### Maximum shift of a host atom and density of states near the Fermi level of point defects in crystals that contain tellurium

The following table reports the maximum shift of a host atom and density of states near the Fermi level of 6 point defects in crystals that contain tellurium. All values were computed at the PBE level with VASP 6.6.1.

```
crystal	crystal structure	defect	max. shift of a host atom (Å)	DOS within 0.4 eV of the Fermi level (states/eV per atom)
PtTe2	CdI2 type	Pt vacancy, cell of 26 atoms	0.0	0.44
NiPtTe2	P-3m1	Pt-on-Ni antisite, cell of 36 atoms	0.1	0.62
CuTe2	Pa-3	Te vacancy, cell of 23 atoms	0.2	0.59
CdSnTe3	R3m	Cd-on-Te antisite (next to 3 Cd and 3 Sn), cell of 35 atoms	0.3	0.58
GeSb2Te4	R-3m	Ge-on-Te antisite (next to 3 Sb and 3 Te), cell of 28 atoms	0.4	0.43
Ti4TeS3	P-6m2	C interstitial, cell of 33 atoms	0.8	0.75
```

Of all entries, the C interstitial in Ti4TeS3 shows the largest maximum shift of a host atom, 0.8 Å, and the Pt vacancy in PtTe2 the smallest, 0.0 Å. Within this set, the maximum shift of a host atom does not vary in any consistent way with the density of states near the Fermi level.